**Fermi velocity, density, lattice parameter a and density of states near the Fermi level in a set of crystals of space group Fm-3m**

For 9 crystals of space group Fm-3m we calculated the Fermi velocity, density, lattice parameter a and density of states near the Fermi level with PW91, using VASP, and the results are collected in the following table.

| crystal | mean Fermi velocity (×10⁵ m/s) | density (g/cm³) | a (Å) | DOS within 0.2 eV of the Fermi level (states/eV per atom) |
|---|---|---|---|---|
| AlAg3 | 13.022 | 8.444 | 6.5089 | 0.276 |
| YCd3 | 7.862 | 7.618 | 7.1892 | 0.346 |
| Li3Ag | 7.592 | 3.163 | 6.4651 | 0.374 |
| Li3Y | 2.763 | 1.958 | 7.1931 | 1.217 |
| GaFe3 | 2.466 | 8.301 | 5.7473 | 0.882 |
| AlFe3 | 2.434 | 6.862 | 5.7314 | 0.896 |
| Zr3Sn | 2.198 | 7.319 | 7.0880 | 1.522 |
| Hf3Sn | 2.079 | 12.541 | 7.0236 | 1.622 |
| Ti3Sn | 1.843 | 6.056 | 6.6015 | 1.156 |

As a rule of thumb for this table, the Fermi velocity is lower in crystals whose density of states near the Fermi level is higher. Li3Y and AlFe3 go against this. Although Li3Y has the higher density of states near the Fermi level of the two, 1.217 states/eV per atom against 0.896 states/eV per atom, its Fermi velocity is higher, 2.763 ×10⁵ m/s against 2.434 ×10⁵ m/s. The mean Fermi velocity is 2.040 ×10⁵ m/s for the 3 crystals that contain tin and 6.023 ×10⁵ m/s for those that do not. Along Ti3Sn 1.843 ×10⁵ m/s, Zr3Sn 2.198 ×10⁵ m/s, Hf3Sn 2.079 ×10⁵ m/s, where a single element moves down its group, the Fermi velocity follows no steady direction.